### Point defects in crystals that contain titanium: outward shift of the neighbours, defect formation energy, density of states near the Fermi level and maximum shift of a host atom

For 8 point defects in crystals that contain titanium we have calculated the outward shift of the neighbours, defect formation energy, density of states near the Fermi level and maximum shift of a host atom with PBEsol, using VASP 6.6.1, and the results are collected in the following table.

\begin{tabular}{lrrrrrr}
\hline
crystal & crystal structure & defect & mean outward shift of neighbours (Å) & defect formation energy (eV) & DOS within 0.4 eV of the Fermi level (states/eV per atom) & max. shift of a host atom (Å) \\
\hline
TiCoNiSi6 & P3m1 & Si vacancy (next to 1 Co, 3 Ni and 6 Si), cell of 35 atoms & -0.02 & 2.063 & 0.4 & 0.073 \\
TiNbPb2O6 & P4/mmm & O vacancy (next to 2 Nb), cell of 29 atoms & 0.06 & 5.280 & 0.3 & 0.182 \\
Ti3NbSi4 & Pmmm & Ti-on-Nb antisite, +1\% biaxial strain in the (001) plane, cell of 32 atoms & -0.02 & -0.330 & 0.6 & 0.050 \\
TiNi4Mo & F-43m & Ti vacancy, cell of 23 atoms & -0.04 & 3.466 & 1.5 & 0.218 \\
TiS & WC type & Ti-on-S antisite, cell of 36 atoms & 0.10 & 2.936 & 0.5 & 0.181 \\
ZrTiN2 & P-6m2 & Ti vacancy, cell of 35 atoms & 0.11 & 5.090 & 0.3 & 0.125 \\
TiTaAlC & P-3m1 & Al-on-C antisite (next to 6 Ti), cell of 32 atoms & 0.25 & 5.969 & 0.4 & 0.250 \\
TiTaCN & R3m & N vacancy, cell of 27 atoms & 0.05 & 2.232 & 0.4 & 0.086 \\
\hline
\end{tabular}

In most cases, a crystal with a larger maximum shift of a host atom also has a higher defect formation energy, though this should be read as a tendency rather than a strict rule. The tendency does not hold for the Ti vacancy in TiNi4Mo and the O vacancy in TiNbPb2O6. With a larger maximum shift of a host atom (0.218 Å against 0.182 Å), the Ti vacancy in TiNi4Mo still has a lower defect formation energy (3.466 eV against 5.280 eV).

The defects considered here are neutral, and their energies refer to atoms exchanged with the pure elements.